The table lists the change in volume per atom and substitution energy of 8 rhodium-doped crystals, which we calculate with SevenNet-0 in SevenNet 0.13.0.

<table>
<tr><th>crystal</th><th>crystal structure</th><th>defect</th><th>change in volume (%)</th><th>substitution energy (eV)</th></tr>
<tr><td>Co</td><td>Fd-3m</td><td>Rh-doped, cell of 24 atoms</td><td>0.454</td><td>-0.21</td></tr>
<tr><td>EuRu4P12</td><td>Im-3</td><td>Rh-doped, cell of 34 atoms</td><td>0.124</td><td>-0.24</td></tr>
<tr><td>RuP2</td><td>Pnnm</td><td>Rh-doped, cell of 24 atoms</td><td>0.249</td><td>-0.27</td></tr>
<tr><td>FeCo2Si</td><td>Heusler</td><td>Rh-doped, cell of 32 atoms</td><td>1.405</td><td>-0.17</td></tr>
<tr><td>GeO2</td><td>P4_2/mnm</td><td>Rh-doped, cell of 48 atoms</td><td>0.877</td><td>3.55</td></tr>
<tr><td>Cu2ZnSnS4</td><td>I-4</td><td>Rh-doped, cell of 32 atoms</td><td>-0.532</td><td>0.98</td></tr>
<tr><td>ZnO</td><td>wurtzite</td><td>Rh-doped, cell of 36 atoms</td><td>0.474</td><td>2.93</td></tr>
<tr><td>CoSn2</td><td>I4/mcm</td><td>Rh-doped, cell of 24 atoms</td><td>1.331</td><td>-1.04</td></tr>
</table>

The change in volume per atom does not follow the substitution energy in any clear way in this set. We split the table into the 3 crystals that contain cobalt and the others. The mean change in volume per atom is 1.063 % for the first group and 0.238 % for the second. Of all entries, Rh-doped FeCo2Si shows the largest change in volume per atom (1.405 %) and Rh-doped Cu2ZnSnS4 the smallest change in volume per atom (-0.532 %). The defects carry no charge, and the energies assume exchange of atoms with the pure elements.